## Crystals that contain aluminium: minimum direct gap and mean nearest-neighbour distance

For 6 crystals that contain aluminium we ran WC calculations in GPAW. The table shows the resulting minimum direct gap and mean nearest-neighbour distance. The mean atomic mass in the table is not a calculated result. It follows directly from the formula.

| crystal | minimum direct gap (eV) | mean nearest-neighbour distance (Å) | mean atomic mass (u) |
|---|---|---|---|
| AlSiCN (P3m1) | 4.105 | 1.853 | 20 |
| LaYAl2O6 (P4/mmm) | 3.471 | 2.010 | 38 |
| InAlN2 (R-3m) | 2.273 | 2.142 | 42 |
| Al2GaP3 (P3m1) | 2.017 | 2.369 | 36 |
| Al4SbP3 (Amm2) | 0.449 | 2.407 | 40 |
| Al2GaAs2P (P3m1) | 1.336 | 2.417 | 51 |

- Crystals with a larger minimum direct gap tend to have a smaller mean nearest-neighbour distance, though not in every case.
- Not every pair follows this. For Al2GaAs2P the minimum direct gap is 1.336 eV and the mean nearest-neighbour distance is 2.417 Å. For Al4SbP3 they are 0.449 eV and 2.407 Å. So the larger minimum direct gap here comes with the larger mean nearest-neighbour distance.
- The largest minimum direct gap in the table belongs to AlSiCN (4.105 eV). The smallest minimum direct gap belongs to Al4SbP3 (0.449 eV).